This record gives calculated density and volume per atom for 13 crystals of space group P4/mmm. The calculations were run in GPAW with PBEsol. The mean atomic mass column was taken from the formula, not from the calculations.

| crystal | density (g/cm³) | mean atomic mass (u) | volume per atom (Å³) |
|---|---|---|---|
| TiNb2N3 | 7.55 | 45.9 | 10.1 |
| La2VNiO6 | 7.12 | 48.3 | 11.3 |
| TiNi | 6.76 | 53.3 | 13.1 |
| Ba2FeTeO6 | 6.74 | 55.4 | 13.6 |
| Ba3Zr2TiO9 | 6.23 | 52.4 | 14.0 |
| Mn2AuIr | 14.48 | 124.8 | 14.3 |
| TaAl2Cu | 8.48 | 74.6 | 14.6 |
| Li2TiAu | 6.97 | 64.7 | 15.4 |
| Ba2CeSnO6 | 6.69 | 62.9 | 15.6 |
| Ba2LaNbO6 | 6.11 | 60.2 | 16.4 |
| Y2InPdGe4 | 7.44 | 86.2 | 19.2 |
| Na2Li4HgPb | 4.84 | 60.2 | 20.7 |
| AuSb3 | 8.88 | 140.6 | 26.3 |

The volume per atom ranged from 10.1 Å³ for TiNb2N3 to 26.3 Å³ for AuSb3. Crystals with a higher mean atomic mass generally had a larger volume per atom as well. Against the tendency, Mn2AuIr shows a higher mean atomic mass than Na2Li4HgPb (124.8 u vs. 60.2 u), while its volume per atom is smaller (14.3 Å³ vs. 20.7 Å³). Of the entries, 3 contain gold. Their mean volume per atom was 18.7 Å³, against 14.9 Å³ for the others.